# Crystals that contain tungsten: Fermi velocities

This table holds calculated Fermi velocities for 11 crystals that contain tungsten. The method is PBE, the program SIESTA 5.4.2. Unlike the other columns, the mean atomic mass comes from the formula alone.

| crystal | mean Fermi velocity (×10⁵ m/s) | mean atomic mass (u) |
|---|---|---|
| WMoN2 (Pmm2) | 5.34 | 77 |
| NbNiWMo (F-43m) | 2.57 | 108 |
| HfWN2 (P-3m1) | 4.10 | 98 |
| AgIrWMo (Pmm2) | 3.84 | 145 |
| TaAgW2 (Cmm2) | 4.78 | 164 |
| IrW (Pmma) | 5.70 | 188 |
| PtRuW2 (Pmm2) | 4.07 | 166 |
| TaW2Mo (Cmm2) | 7.12 | 161 |
| NbW (CsCl type) | 7.76 | 138 |
| WN (NiAs type) | 8.03 | 99 |
| NiWGe (I4mm) | 3.00 | 105 |

In this table, Fermi velocity and mean atomic mass show no clear relation. The Fermi velocity hardly differs between HfWN2 (4.10 ×10⁵ m/s) and PtRuW2 (4.07 ×10⁵ m/s), while the mean atomic mass does (98 u against 166 u). WN has the highest Fermi velocity, 8.03 ×10⁵ m/s, and NbNiWMo the lowest, 2.57 ×10⁵ m/s.